The table below lists the formation energy, net spin moment per atom and volume per atom of 7 crystals of four elements, all calculated with PBE in the unnamed plane-wave code. A calculation of this kind does not reveal whether a crystal can be made. Some of the crystals considered here exist only on paper.

```json
[
  {"crystal": "Sc6Cr2CN", "structure": "Fm-3m", "formation energy (eV/atom)": -0.3178, "net moment per atom (μB)": 0.984, "volume per atom (Å³)": 18.238},
  {"crystal": "Mn3Ni3GeP2", "structure": "P-6", "formation energy (eV/atom)": -0.4667, "net moment per atom (μB)": 0.865, "volume per atom (Å³)": 11.953},
  {"crystal": "VMnB2Se6", "structure": "R-3", "formation energy (eV/atom)": -0.2043, "net moment per atom (μB)": 0.600, "volume per atom (Å³)": 20.210},
  {"crystal": "CeMgBiSb", "structure": "P4/nmm", "formation energy (eV/atom)": -0.5851, "net moment per atom (μB)": 0.356, "volume per atom (Å³)": 28.361},
  {"crystal": "Tl2FePb2O6", "structure": "I4/mmm", "formation energy (eV/atom)": -0.8303, "net moment per atom (μB)": 0.316, "volume per atom (Å³)": 15.277},
  {"crystal": "K4PtMoF12", "structure": "R-3m", "formation energy (eV/atom)": -2.4080, "net moment per atom (μB)": 0.111, "volume per atom (Å³)": 17.569},
  {"crystal": "Co5Ru3Si2Ge2", "structure": "Pmm2", "formation energy (eV/atom)": -0.1237, "net moment per atom (μB)": 0.099, "volume per atom (Å³)": 12.319}
]
```

In this table, the net spin moment per atom and the formation energy show no clear relation to each other.